Each row holds one of 6 films that contain iron, together with its mean nearest-neighbour distance, work function and maximum atomic spin moment. The values come from r2SCAN calculations run in VASP.

```
crystal         crystal structure   film  mean nearest-neighbour distance (Å)  work function (eV)  max. spin moment of an atom (μB)
FePdTe2(11-20)              P-3m1  8.0 Å                               2.6569                 4.9                              3.29
GaFe(110)               CsCl type  6.1 Å                               2.5376                 4.4                              2.91
FeCo3(111)             Cu3Au type  4.0 Å                               2.4061                 4.8                              3.13
Al3Fe2(001)                I4/mmm  7.1 Å                               2.4045                 3.3                              0.06
FeSi(001)                   P2_13  8.8 Å                               2.2961                 4.4                              2.54
LiFeO2(001)              I4_1/amd  8.1 Å                               2.0084                 4.5                              4.13
```

On the whole, work function follows maximum atomic spin moment: where the maximum atomic spin moment is larger, the work function tends to be larger. For LiFeO2(001) and FePdTe2(11-20) the tendency is reversed: maximum atomic spin moment 4.13 μB against 3.29 μB, work function 4.5 eV against 4.9 eV, so LiFeO2(001) has the larger maximum atomic spin moment but the smaller work function. At the top end of the maximum atomic spin moment range stands LiFeO2(001) with 4.13 μB. The bottom end is Al3Fe2(001) with 0.06 μB.